The values of Young's modulus, Debye temperature, bulk modulus and density in this table are calculated, not measured. They come from PET-OMat-S runs in UPET for 10 crystals that contain manganese.

| crystal | Young's modulus (GPa) | elastic Debye temperature (K) | bulk modulus (GPa) | density (g/cm³) |
|---|---|---|---|---|
| Mn3NiPdPt (Pmm2) | 113.27 | 280.5 | 117.19 | 10.26 |
| Mn5Fe4Co6Ni (Fmmm) | 247.80 | 512.4 | 136.49 | 8.63 |
| Mn2FeNi4Pt (Pmm2) | 188.95 | 389.9 | 131.74 | 10.28 |
| MnFe9PdPt (Pm) | 148.02 | 347.1 | 149.58 | 9.58 |
| Ba2MnO3 (C2/c) | 78.72 | 292.5 | 64.55 | 5.51 |
| Mn2Fe3Co7 (Fmmm) | 212.56 | 514.9 | 64.64 | 9.08 |
| MnWSi2 (Amm2) | 201.03 | 402.5 | 199.37 | 9.34 |
| Mn5Ga3 (P6_3/mcm) | 103.73 | 328.0 | 75.52 | 7.17 |
| ScZrMnCo (P4mm) | 124.63 | 359.8 | 98.62 | 6.48 |
| Mn2Al3InCo2 (Fmmm) | 160.29 | 429.2 | 127.62 | 6.66 |

Of all entries, Mn5Fe4Co6Ni shows the highest Young's modulus (247.80 GPa). The lowest Young's modulus belongs to Ba2MnO3 (78.72 GPa). Sorting by Debye temperature roughly sorts by Young's modulus in the same direction. The match is not exact. Compare Ba2MnO3 with Mn3NiPdPt. The Debye temperature of Ba2MnO3 is higher, at 292.5 K versus 280.5 K. Its Young's modulus, at 78.72 GPa versus 113.27 GPa, is lower all the same. The mean Young's modulus is 199.33 GPa for the 4 crystals that contain iron. It is 130.28 GPa for the remaining ones. Not every crystal here is known to be makeable. Some of them exist only as calculations.